**Calculated density of states near the Fermi level, maximum atomic spin moment and work function of single layers**

Table entries give the density of states near the Fermi level, maximum atomic spin moment and work function for 6 single layers. These values come from PBE calculations carried out in SIESTA. Structural relaxation preceded these calculations and was done with PBEsol.

```
crystal   DOS within 0.2 eV of the Fermi level (states/eV per atom)  max. spin moment of an atom (μB)  work function (eV)
VPd5Br2                                                        0.75                              1.22               4.635
CoPd5Br2                                                       1.17                              2.35               4.805
NiPd5Br2                                                       1.64                              1.18               4.840
VClO                                                           0.76                              1.87               5.091
Zr3VS8                                                         0.36                              1.06               5.738
Hf3VS8                                                         0.34                              1.12               5.763
```

The maximum atomic spin moment ranges from 1.06 μB for Zr3VS8 to 2.35 μB for CoPd5Br2. Crystals with a larger work function tend to have a smaller maximum atomic spin moment. CoPd5Br2 and VPd5Br2 run against this tendency. CoPd5Br2 has the larger work function (4.805 eV against 4.635 eV), yet its maximum atomic spin moment is larger (2.35 μB against 1.22 μB). With work functions of 4.805 eV and 4.840 eV, CoPd5Br2 and NiPd5Br2 are close in work function. In maximum atomic spin moment they are far apart, at 2.35 μB and 1.18 μB.